## Crystals of space group Ibam: calculated mean nearest-neighbour distance, density and band gap

We used CP2K 2026.2 with PBE+D3(BJ) to calculate the mean nearest-neighbour distance, density and band gap of 9 crystals of space group Ibam, and the table summarizes what came out. The mean atomic mass listed in the table is taken from the formula rather than from the calculations.

\begin{tabular}{lrrrr}
\hline
crystal & mean nearest-neighbour distance (Å) & density (g/cm³) & mean atomic mass (u) & band gap (eV) \\
\hline
Sr2SCl2 & 2.849 & 2.875 & 56 & 2.92 \\
Sr2SeCl2 & 2.897 & 3.137 & 65 & 2.65 \\
SiS2 & 2.139 & 2.176 & 31 & 2.46 \\
Sr2TeCl2 & 2.932 & 3.225 & 75 & 2.45 \\
GeS2 & 2.248 & 3.026 & 46 & 1.48 \\
SiSe2 & 2.299 & 3.754 & 62 & 1.38 \\
GeSe2 & 2.399 & 4.481 & 77 & 0.54 \\
Ba2ZnBi2 & 3.097 & 6.643 & 152 & 0.00 \\
Sr2ZnBi2 & 3.015 & 6.547 & 132 & 0.00 \\
\hline
\end{tabular}

The mean nearest-neighbour distance is largest for Ba2ZnBi2 (3.097 Å) and smallest for SiS2 (2.139 Å). There is a general tendency for the mean atomic mass to be higher where the mean nearest-neighbour distance is larger. Sr2SeCl2 and GeSe2 go against this tendency: with a mean nearest-neighbour distance of 2.897 Å, Sr2SeCl2 exceeds GeSe2 (2.399 Å) in this respect, yet its mean atomic mass, 65 u, is lower than that of GeSe2, 77 u.